Formation energy and density of crystals of two elements

This table holds 13 crystals of two elements. Each row gives the formation energy and density, calculated with PET-OMat-S in UPET.

```
crystal          formation energy (eV/atom)  density (g/cm³)
WSi (Cmmm)                           0.1910            12.05
CoPd3 (C2/c)                         0.0317            10.92
VMo2 (I4/mmm)                       -0.1181             9.00
AlPb2 (I4/mmm)                       0.1577             8.75
MnFe3 (P4/mmm)                       0.0399             8.22
CuSe2 (Pnnm)                        -0.0907             6.17
SbTe4 (P4/mcc)                       0.0452             6.16
Zr2Si (I4/mcm)                      -0.7862             5.99
CoS2 (Pa-3)                         -0.3600             4.88
GaSi (I-4m2)                         0.2609             4.71
ZnP4 (P4_12_12)                     -0.0903             3.38
Si5Ge (P31m)                         0.0169             2.82
Si9Ge (R3m)                          0.0075             2.61
```

GaSi has the highest formation energy in the table, at 0.2609 eV/atom. Zr2Si has the lowest, at -0.7862 eV/atom. We find no clear link between the density and the formation energy in these crystals.